This page collects mean nearest-neighbour distance, formation energy and density for 12 crystals of space group Pm that contain arsenic. All values come from PET-OMat-S calculations in UPET 0.3.1.

\begin{tabular}{lrrr}
\hline
crystal & mean nearest-neighbour distance (Å) & formation energy (eV/atom) & density (g/cm³) \\
\hline
AlIn7Sb7As & 2.7820 & -0.12 & 5.2 \\
Al4AsPN2 & 2.0486 & -0.62 & 3.2 \\
Sc3B5As8 & 2.1720 & -0.17 & 4.7 \\
AlIn2As3 & 2.5644 & -0.30 & 4.9 \\
Co8As3P & 2.2611 & -0.23 & 8.6 \\
Al2Ga5InAs8 & 2.4953 & -0.34 & 4.7 \\
Ga2AsN & 2.1336 & -0.13 & 5.5 \\
Ga3AlAs4 & 2.4846 & -0.36 & 4.7 \\
MnCrNi2As2 & 2.3818 & -0.14 & 7.7 \\
Cs9K3In2As6 & 3.2092 & -0.39 & 3.9 \\
In2AsN & 2.3398 & 0.08 & 6.0 \\
Al2Ga3In3As8 & 2.5187 & -0.31 & 4.9 \\
\hline
\end{tabular}

Of all crystals in the table, In2AsN has the highest formation energy (0.08 eV/atom) and Al4AsPN2 the lowest (-0.62 eV/atom). In most cases, a higher density goes together with a higher formation energy.

The tendency does not hold for Co8As3P and AlIn7Sb7As. With 8.6 g/cm³ against 5.2 g/cm³, Co8As3P has the higher density, yet its formation energy (-0.23 eV/atom) is lower than that of AlIn7Sb7As (-0.12 eV/atom). The tendency also fails for Al2Ga3In3As8 and Sc3B5As8. Al2Ga3In3As8 reaches a higher density than Sc3B5As8, 4.9 g/cm³ against 4.7 g/cm³, and still ends up with a lower formation energy: -0.31 eV/atom compared with -0.17 eV/atom. A mean formation energy of -0.34 eV/atom holds for the 6 crystals that contain aluminium, against -0.16 eV/atom for the remaining ones.